Crystals of space group Pa-3: computed volume per atom and density

For 12 crystals of space group Pa-3, the volume per atom and density were calculated with PBEsol using ABINIT, and the results are collected in the following table. The mean atomic mass follows from the chemical formula alone and is not a result of the calculations.

| crystal | mean atomic mass (u) | volume per atom (Å³) | density (g/cm³) |
|---|---|---|---|
| PtN2 | 74.36 | 9.21 | 13.413 |
| RhS2 | 55.68 | 15.17 | 6.095 |
| IrS2 | 85.45 | 15.24 | 9.308 |
| PtS2 | 86.40 | 16.51 | 8.690 |
| RuSe2 | 86.34 | 17.32 | 8.277 |
| TiS2 | 37.33 | 17.40 | 3.562 |
| OsSe2 | 116.06 | 17.49 | 11.021 |
| PtAs2 | 114.97 | 17.82 | 10.713 |
| PtSe2 | 117.67 | 19.37 | 10.088 |
| MoSe2 | 84.63 | 19.80 | 7.099 |
| RuTe2 | 118.76 | 21.90 | 9.005 |
| RhTe2 | 119.37 | 22.43 | 8.838 |

Of all the entries, RhTe2 reaches the largest volume per atom and PtN2 the smallest volume per atom, at 22.43 Å³ and 9.21 Å³ respectively. A tendency can be seen for the volume per atom to be larger in crystals whose mean atomic mass is higher. For IrS2 and TiS2 the tendency does not hold. With 85.45 u, the mean atomic mass of IrS2 is higher than the 37.33 u of TiS2, yet its volume per atom, 15.24 Å³, is smaller than 17.40 Å³.